# Mean nearest-neighbour distance and formation energy across crystals that contain carbon

The numbers in this table are calculated, not measured: mean nearest-neighbour distance and formation energy for 15 crystals that contain carbon, from r2SCAN runs in VASP 6.6.1.

| crystal | structure | mean nearest-neighbour distance (Å) | formation energy (eV/atom) |
|---|---|---|---|
| Li2CO3 | P6_3/mcm | 1.57 | -2.027 |
| Ti5NbC2N2 | C2 | 2.10 | -1.198 |
| Hf2Cr3CN4 | R-3m | 2.17 | -1.070 |
| Ta8CN7 | Pm | 2.05 | -0.876 |
| TiTa3C2 | P3m1 | 2.18 | -0.722 |
| Ta3C2N | R32 | 2.25 | -0.658 |
| HfV3C4 | C2/m | 2.07 | -0.657 |
| TaVC | P3m1 | 2.09 | -0.608 |
| TiMoC | I-4m2 | 2.04 | -0.469 |
| TiAlWC | P-3m1 | 2.28 | -0.441 |
| CrMoSiC | R3m | 2.15 | -0.008 |
| TaWSi2C4 | P3m1 | 1.95 | 0.048 |
| Nb5Ge2SnC2 | R3m | 2.30 | 0.199 |
| Pb7C | Amm2 | 2.71 | 0.477 |
| NiC | Cmcm | 1.69 | 0.571 |

In this table, formation energy and mean nearest-neighbour distance don't show any clear relation. The 4 crystals that contain nitrogen have a mean formation energy of -0.951 eV/atom. For the others the mean is -0.331 eV/atom.